The formation energy, density and mean nearest-neighbour distance listed here for 10 crystals that contain niobium are calculated values (PBEsol, VASP 6.6.1).

```
crystal            formation energy (eV/atom)  density (g/cm³)  mean nearest-neighbour distance (Å)
BaNb2PbO6 (P4mm)                        -2.54              7.8                                2.176
Hf5NbN6 (P2/m)                          -1.87             13.2                                2.221
TiTaNb2O8 (Pm)                          -2.80              6.6                                1.981
TaNb5P6 (Pmm2)                          -1.08              7.4                                2.522
HfTi2Nb2N5 (R-3m)                       -1.66              8.6                                2.150
KScNb2O6 (P4/mmm)                       -2.47              4.8                                2.143
TaNb3Bi4 (Pmm2)                          0.31             12.0                                2.852
TiNbAl2 (Cmmm)                          -0.37              5.0                                2.793
LiNb (CsCl type)                         0.69              5.6                                2.678
ErNbMo4 (F-43m)                          0.19             10.1                                2.807
```

In this table, a larger mean nearest-neighbour distance usually comes with a higher formation energy. Not every pair fits. Although the mean nearest-neighbour distance of ErNbMo4 is larger than that of LiNb (2.807 Å, 2.678 Å), its formation energy, 0.19 eV/atom, is lower than the 0.69 eV/atom of LiNb.